### Computed change in volume per atom, distance to the site's neighbours and density of states near the Fermi level for point defects in crystals that contain nitrogen

Each row is one of 13 point defects in crystals that contain nitrogen, and the columns give its change in volume per atom, distance to the site's neighbours and density of states near the Fermi level as calculated with LDA using SIESTA 5.4.2.

| crystal | crystal structure | defect | change in volume (%) | mean distance to neighbours (Å) | DOS within 0.4 eV of the Fermi level (states/eV per atom) |
|---|---|---|---|---|---|
| Hf2Ti3N5 | Immm | 20% Se | 18.1 | 2.68 | 0.51 |
| VMo3N4 | P-3m1 | 25% F, −1% biaxial strain in the (0001) plane | 13.1 | 2.50 | 0.50 |
| Ti3Nb2N5 | I4/mmm | 20% P | 14.7 | 2.48 | 0.44 |
| WN | WC type | 25% O, +0.8% biaxial strain in the (0001) plane | 1.8 | 2.27 | 0.47 |
| Zr2AlN | P6_3/mmc | 12.5% O | -0.2 | 2.26 | 0.38 |
| Zr2N | rutile | 25% O | -0.3 | 2.26 | 0.51 |
| TiN | rock salt | 12.5% Pd | 2.9 | 2.22 | 0.55 |
| ZrN | rock salt | 12.5% V | -2.9 | 2.21 | 0.34 |
| TaNb4N5 | P-6m2 | 20% C | 1.1 | 2.21 | 0.31 |
| Ti4NbN5 | Immm | 10% O | 0.4 | 2.20 | 0.41 |
| ZrTi3Nb2N6 | P4/mmm | 16.7% C | 0.8 | 2.14 | 0.38 |
| HfTi5N6 | P2/m | 10% W | 0.6 | 2.13 | 0.38 |
| Ta2NbN3 | P-62c | 25% V | -2.9 | 2.10 | 0.16 |

In most cases a crystal with a higher density of states near the Fermi level than another also has a larger distance to the site's neighbours. One pair that goes against it is TiN with 12.5% Pd (density of states near the Fermi level 0.55 states/eV per atom, distance to the site's neighbours 2.22 Å) and Ti3Nb2N5 with 20% P (density of states near the Fermi level 0.44 states/eV per atom, distance to the site's neighbours 2.48 Å). TiN with 12.5% Pd has the higher density of states near the Fermi level, yet its distance to the site's neighbours is smaller. HfTi5N6 with 10% W and TaNb4N5 with 20% C also break the trend. Of the two, HfTi5N6 with 10% W has the higher density of states near the Fermi level, 0.38 states/eV per atom compared with 0.31 states/eV per atom, yet its distance to the site's neighbours, 2.13 Å, is smaller than that of TaNb4N5 with 20% C, 2.21 Å. Hf2Ti3N5 with 20% Se has the largest distance to the site's neighbours, 2.68 Å, and Ta2NbN3 with 25% V the smallest, 2.10 Å.